Listed below are 11 crystals of space group P31m that contain sulfur with their lattice parameter c and mean nearest-neighbour distance. All values were computed with PBE using the unnamed plane-wave code.

```
crystal        c (Å)  mean nearest-neighbour distance (Å)
Mg2Zn3CdSe3S3  6.711                               2.4630
MgZn3Cd2Se3S3  6.774                               2.4738
Zn6Te3SeS2     6.804                               2.4615
CdHg5S6        6.906                               2.5827
Zn3Cd3TeSe3S2  6.906                               2.4910
Mg2Zn3SnSe3S3  7.066                               2.4773
Zn3Hg3Te2Se3S  7.114                               2.5573
Cd3Hg3TeSe2S3  7.137                               2.6331
Cd6Te2SeS3     7.178                               2.6294
MgZn3Sn2Se3S3  7.681                               2.5056
Zn3Pb3TeSe3S2  8.165                               2.5626
```

Crystals with a larger lattice parameter c tend to have a larger mean nearest-neighbour distance as well. The trend does not hold for MgZn3Sn2Se3S3 against CdHg5S6. Although MgZn3Sn2Se3S3 has a larger lattice parameter c, 7.681 Å compared with 6.906 Å, its mean nearest-neighbour distance of 2.5056 Å is smaller than the 2.5827 Å of CdHg5S6.

Likewise, the lattice parameter c of Zn3Pb3TeSe3S2 is larger than that of Cd3Hg3TeSe2S3 (8.165 Å against 7.137 Å), but its mean nearest-neighbour distance, at 2.5626 Å, is smaller than that of Cd3Hg3TeSe2S3 (2.6331 Å). The largest mean nearest-neighbour distance in the table belongs to Cd3Hg3TeSe2S3 (2.6331 Å), the smallest to Zn6Te3SeS2 (2.4615 Å).